**Minimum direct gaps across crystals that contain silicon**

I ran LDA calculations in SIESTA 5.4.2 on 10 crystals that contain silicon, and the table below collects their minimum direct gaps. The crystal structures were relaxed beforehand with PBE. The mean atomic mass needs no calculation. It is fixed by the formula.

```
crystal,structure,mean atomic mass (u),minimum direct gap (eV)
SiO2,P3_221,20,5.817
Al4SiO8,C2/m,20,4.438
HfSi5N8,I-4,31,3.326
SiGeO4,P2_1/c,27,2.420
ZrPtSi,half-Heusler,105,1.815
SnSiO4,Cmmm,35,1.611
TiSiC2,P6_3mc,25,0.961
Zr2SiGeO8,Pmmm,34,0.805
Cr2MoSi6,C222,41,0.371
Si3Sn,P3,51,0.354
```

On the whole, a higher mean atomic mass mostly comes with a smaller minimum direct gap here. I note an exception in ZrPtSi and Zr2SiGeO8. The mean atomic mass is 105 u for ZrPtSi and 34 u for Zr2SiGeO8, and the minimum direct gap is 1.815 eV and 0.805 eV, so the minimum direct gap of ZrPtSi is larger. The crystals that contain oxygen, 5 in number, average 3.018 eV in minimum direct gap, while the rest average 1.365 eV. For minimum direct gap, the range runs from 0.354 eV for Si3Sn up to 5.817 eV for SiO2.